**Calculated surface energy, work function and density of states near the Fermi level for films with (110) faces**

The surface energy, work function and density of states near the Fermi level given here for 9 films with (110) faces are results of PBE calculations carried out with VASP 6.6.1.

```
crystal        crystal structure    film  surface energy (J/m²)  work function (eV)  DOS within 0.2 eV of the Fermi level (states/eV per atom)
IrRu(110)                 P4/mmm   3.8 Å                   2.99                5.26                                                      1.901
VNi4Mo(110)                 C2/m   4.9 Å                   2.79                4.37                                                      1.513
Fe3CoNi2(110)               Pmmm   6.2 Å                   2.12                4.83                                                      1.065
AlFe(110)              CsCl type  16.3 Å                   1.94                4.55                                                      1.036
GaCo(110)              CsCl type   6.1 Å                   1.48                4.77                                                      0.986
NaIn(110)              CsCl type   8.0 Å                   0.36                3.24                                                      0.679
TiTaAl8(110)                P2/m   7.6 Å                   1.27                4.18                                                      0.565
TiVGe4(110)                 F222   4.3 Å                   0.93                4.47                                                      0.525
Hf3CN2(110)               I4/mmm   4.6 Å                   1.70                2.70                                                      0.456
```

The largest work function in the table is found for IrRu(110) (5.26 eV), the smallest for Hf3CN2(110) (2.70 eV). A tendency is seen for the density of states near the Fermi level to be higher in crystals whose work function is larger. This does not hold for GaCo(110) and VNi4Mo(110). The work function of GaCo(110) is larger, 4.77 eV against 4.37 eV, while its density of states near the Fermi level is lower, 0.986 states/eV per atom against 1.513 states/eV per atom. TiVGe4(110) is also an exception. Although a larger work function is recorded for TiVGe4(110) than for NaIn(110) (4.47 eV vs. 3.24 eV), a lower density of states near the Fermi level is obtained for it (0.525 states/eV per atom vs. 0.679 states/eV per atom).